This table holds calculated maximum zone-centre phonon frequency without LO shift, mean nearest-neighbour distance and minimum direct gap for 7 crystals that contain cadmium. The method was vdW-DF-C09, run in SIESTA. The mean atomic mass is not a calculated result. It follows from the formula.

| crystal | structure | max. phonon at Γ, no LO shift (cm⁻¹) | mean atomic mass (u) | mean nearest-neighbour distance (Å) | minimum direct gap (eV) |
|---|---|---|---|---|---|
| HfCdMoO6 | P312 | 742 | 53.65 | 1.99 | 2.3 |
| MgCdS2 | P3m1 | 339 | 50.21 | 2.48 | 2.0 |
| CdSe | zinc blende | 181 | 95.69 | 2.66 | 0.6 |
| TlCdCl3 | cubic perovskite | 279 | 84.63 | 2.79 | 2.6 |
| MgCdTe2 | P3m1 | 255 | 97.98 | 2.81 | 1.4 |
| CsCdCl3 | cubic perovskite | 244 | 70.33 | 2.83 | 2.1 |
| CsKCdSe2 | P-4m2 | 151 | 88.47 | 3.01 | 1.1 |

For TlCdCl3, the minimum direct gap is 2.6 eV. No other crystal here reaches that. At the other end stands CdSe, with 0.6 eV. Where the minimum direct gap is larger, the maximum zone-centre phonon frequency without LO shift is mostly higher too. TlCdCl3 is an exception. Its minimum direct gap is larger than that of HfCdMoO6, 2.6 eV against 2.3 eV. Yet its maximum zone-centre phonon frequency without LO shift is lower, 279 cm⁻¹ against 742 cm⁻¹.